### Calculated band gap, volume per atom and density of crystals of three elements

This data set lists the band gap, volume per atom and density of 16 crystals of three elements. All values were calculated with SCAN+rVV10 in VASP 6.6.1.

<table>
<tr><th>crystal</th><th>band gap (eV)</th><th>volume per atom (Å³)</th><th>density (g/cm³)</th></tr>
<tr><td>SiGe2Sn (Pmm2)</td><td>0.0</td><td>24.556</td><td>4.9</td></tr>
<tr><td>IrRuO4 (Cmmm)</td><td>0.0</td><td>10.440</td><td>9.5</td></tr>
<tr><td>LaHfN2 (R-3m)</td><td>0.0</td><td>14.037</td><td>10.2</td></tr>
<tr><td>FeNiPd2 (P2/m)</td><td>0.0</td><td>13.194</td><td>10.3</td></tr>
<tr><td>TaW5Mo2 (I4/mmm)</td><td>0.0</td><td>15.759</td><td>17.0</td></tr>
<tr><td>AlPbP (P3m1)</td><td>0.0</td><td>25.370</td><td>5.8</td></tr>
<tr><td>Ti2WSi6 (C222)</td><td>0.0</td><td>13.598</td><td>6.1</td></tr>
<tr><td>Ga3InAs4 (P-43m)</td><td>0.4</td><td>23.891</td><td>5.4</td></tr>
<tr><td>In3AsP2 (P-4m2)</td><td>0.6</td><td>26.232</td><td>5.1</td></tr>
<tr><td>AlGeP (P3m1)</td><td>0.9</td><td>21.126</td><td>3.4</td></tr>
<tr><td>Al5GaSb6 (P-4m2)</td><td>1.1</td><td>29.117</td><td>4.4</td></tr>
<tr><td>ScSiS3 (P-31m)</td><td>1.4</td><td>21.394</td><td>2.6</td></tr>
<tr><td>ScInN2 (P-4m2)</td><td>1.6</td><td>14.909</td><td>5.2</td></tr>
<tr><td>ZrTiO4 (Pmma)</td><td>2.5</td><td>12.804</td><td>4.4</td></tr>
<tr><td>TiSn3O8 (C222)</td><td>3.3</td><td>13.057</td><td>5.6</td></tr>
<tr><td>CaHF (P-43m)</td><td>4.1</td><td>13.284</td><td>2.5</td></tr>
</table>

The highest density in the table belongs to TaW5Mo2 (17.0 g/cm³), and the lowest to CaHF (2.5 g/cm³). Crystals with a higher density generally have a smaller band gap, although the pattern is not without exceptions. One counter-example is TiSn3O8, whose density of 5.6 g/cm³ is higher than the 3.4 g/cm³ of AlGeP. Even so, its band gap is larger, at 3.3 eV compared with 0.9 eV.